Included here are 20 sulfur vacancies, each with its outward shift of the neighbours and maximum shift of a host atom. The calculations were carried out in Quantum ESPRESSO at the PBEsol level.

| crystal | crystal structure | defect | mean outward shift of neighbours (Å) | max. shift of a host atom (Å) |
|---|---|---|---|---|
| TaS2 | – | S vacancy, sheet, cell of 35 atoms | 0.27 | 0.627 |
| TiSn3S8 | R-3m | S vacancy (next to 3 Sn), cell of 23 atoms | 0.05 | 0.530 |
| Ti6SeS5 | P-6m2 | S vacancy (site 1 of 3), cell of 35 atoms | 0.05 | 0.054 |
| La2SO2 | C2/m | S vacancy, +1.2% biaxial strain in the (10-10) plane, cell of 29 atoms | 0.01 | 0.023 |
| HfSiS | P4/nmm | S vacancy, cell of 23 atoms | 0.01 | 0.053 |
| Zr2SN2 | P6_3/mmc | S vacancy, cell of 29 atoms | -0.01 | 0.059 |
| WS2 | – | S vacancy, sheet, cell of 35 atoms | -0.02 | 0.092 |
| Pb2SeS | R-3m | S vacancy, cell of 27 atoms | -0.06 | 0.064 |
| Pb6SeS5 | P2/m | S vacancy (site 3 of 3), cell of 23 atoms | -0.06 | 0.074 |
| PbS | rock salt | S vacancy, cell of 31 atoms | -0.07 | 0.067 |
| MgSc4ZnS8 | F-43m | S vacancy (next to 1 Mg and 3 Sc), cell of 27 atoms | -0.12 | 0.600 |
| SnPbSeS | Pmm2 | S vacancy, cell of 31 atoms | -0.13 | 0.545 |
| Zn5CdS6 | P3m1 | S vacancy (site 2 of 6), cell of 47 atoms | -0.21 | 0.610 |
| MnS | R-3m | S vacancy, cell of 27 atoms | -0.24 | 0.644 |
| Cd3SeS2 | P31m | S vacancy (site 2 of 2), cell of 35 atoms | -0.24 | 0.627 |
| ZnS | P6_3mc | S vacancy (site 1 of 4), cell of 47 atoms | -0.28 | 0.555 |
| Mg2Cd2Te3S | Pmm2 | S vacancy, cell of 31 atoms | -0.30 | 0.660 |
| Cd3Hg3Se4S2 | P3m1 | S vacancy (next to 4 Cd), cell of 35 atoms | -0.35 | 0.840 |
| CdS | wurtzite | S vacancy, cell of 35 atoms | -0.40 | 0.667 |
| CrAuS2 | R-3m | S vacancy, cell of 31 atoms | -0.47 | 1.826 |

The S vacancy in CrAuS2 has the largest maximum shift of a host atom of all entries, at 1.826 Å. At the other end is the S vacancy in La2SO2, with 0.023 Å. On the whole, maximum shift of a host atom and outward shift of the neighbours move in opposite directions: where the maximum shift of a host atom is larger, the outward shift of the neighbours tends to be smaller. The S vacancy in TaS2 and the S vacancy in PbS go against this tendency. The maximum shift of a host atom of the S vacancy in TaS2 is larger (0.627 Å compared with 0.067 Å), but its outward shift of the neighbours, at 0.27 Å, is larger than the -0.07 Å of the S vacancy in PbS.